### Young's modulus, elastic constant C13 and elastic constant C33 across a set of crystals that contain gadolinium

For 10 crystals that contain gadolinium, the table gives the Young's modulus, elastic constant C13 and elastic constant C33 obtained from MACE-MPA-0 calculations in MACE 0.3.16.

| crystal | structure | Young's modulus (GPa) | C13 (GPa) | C33 (GPa) |
|---|---|---|---|---|
| NaGdGa6 | P4/mmm | 64 | 31 | 68.97 |
| GdAuSb2 | P4/nmm | 82 | 57 | 87.99 |
| Gd2YO2 | I4/mmm | 70 | 39 | 90.17 |
| LiGdSO | P4/nmm | 80 | 39 | 104.91 |
| Gd2AsO2 | I4/mmm | 39 | 51 | 132.87 |
| EuGdO2 | R3m | 88 | 49 | 134.96 |
| GdScO3 | P-3m1 | 89 | 111 | 167.64 |
| Gd2SeO2 | P-3m1 | 142 | 76 | 183.35 |
| LaGdV2O8 | I-4m2 | 104 | 81 | 283.01 |
| GdYN2 | P4/mmm | 276 | 89 | 305.97 |

Crystals with a higher Young's modulus mostly have a higher elastic constant C33 as well. An exception is GdAuSb2 against Gd2AsO2: GdAuSb2 has the higher Young's modulus of the two (82 GPa against 39 GPa), yet its elastic constant C33 of 87.99 GPa is lower than that of Gd2AsO2 (132.87 GPa). Of all entries, GdYN2 shows the highest Young's modulus and Gd2AsO2 the lowest, with 276 GPa and 39 GPa respectively.